Below are 9 crystals that contain indium. The formation energy and c-axis Drude plasma energy in the table come from r2SCAN calculations run in the unnamed plane-wave code.

| crystal | structure | formation energy (eV/atom) | c-axis Drude plasma energy (eV) |
|---|---|---|---|
| InCuAg2 | P-6m2 | 0.137 | 8.142 |
| In2Cu3Ag | P3m1 | 0.202 | 7.950 |
| In2CuAg | P3m1 | 0.146 | 7.830 |
| In2Ag2SnSb | P-4m2 | 0.035 | 6.344 |
| In2Au2SnSb | P-4m2 | -0.133 | 6.125 |
| SrMg2ZnIn | I4mm | -0.271 | 6.036 |
| In3NiCu | P3m1 | -0.126 | 4.858 |
| In2Ni3Ag | P-6m2 | -0.037 | 4.782 |
| InAu2PdSb | P3m1 | -0.145 | 4.696 |

The c-axis Drude plasma energy ranges from 4.696 eV for InAu2PdSb up to 8.142 eV for InCuAg2. There is a tendency for the formation energy to be higher where the c-axis Drude plasma energy is higher. The trend breaks for In2Au2SnSb and In2Ni3Ag. Although In2Au2SnSb has the higher c-axis Drude plasma energy of the two (6.125 eV and 4.782 eV), its formation energy is lower, at -0.133 eV/atom against -0.037 eV/atom. The 4 crystals that contain copper have a mean c-axis Drude plasma energy of 7.195 eV, against 5.597 eV for the rest.